Minimum direct gap, volume per atom and formation energy across crystals of space group P-3m1

This table holds minimum direct gap, volume per atom and formation energy for 11 crystals of space group P-3m1, all calculated in the unnamed code at the r2SCAN+rVV10 level.

| crystal | minimum direct gap (eV) | volume per atom (Å³) | formation energy (eV/atom) |
|---|---|---|---|
| PbSb4Te7 | 0.35 | 32.95 | −0.1871 |
| NiPtO4 | 0.68 | 10.62 | −0.6630 |
| Sr3CaNb2O9 | 3.49 | 13.99 | −3.2438 |
| AlInCu2O4 | 1.83 | 11.64 | −1.7351 |
| Y2Ge2O5 | 1.03 | 14.53 | −2.2552 |
| In2Ge2O5 | 0.64 | 13.27 | −1.1673 |
| Hf2SnSe6 | 1.37 | 25.63 | −1.1764 |
| Ga2Ge2O5 | 1.10 | 11.53 | −1.2682 |
| ScAlCu2O4 | 2.41 | 11.21 | −2.4032 |
| AlGaCu2O4 | 2.67 | 10.30 | −1.9316 |
| MgMn2O8 | 1.88 | 13.02 | −1.5143 |

Minimum direct gap and formation energy tend to move in opposite directions: where minimum direct gap is larger, formation energy is usually lower. Compare MgMn2O8 and Y2Ge2O5: minimum direct gap is 1.88 eV and 1.03 eV, formation energy is −1.5143 eV/atom and −2.2552 eV/atom. So MgMn2O8 has the larger minimum direct gap but the higher formation energy. The 3 crystals that contain copper have a mean minimum direct gap of 2.30 eV. The others average 1.32 eV.

Some of these crystals exist only on paper. The calculations do not show which of them can be made.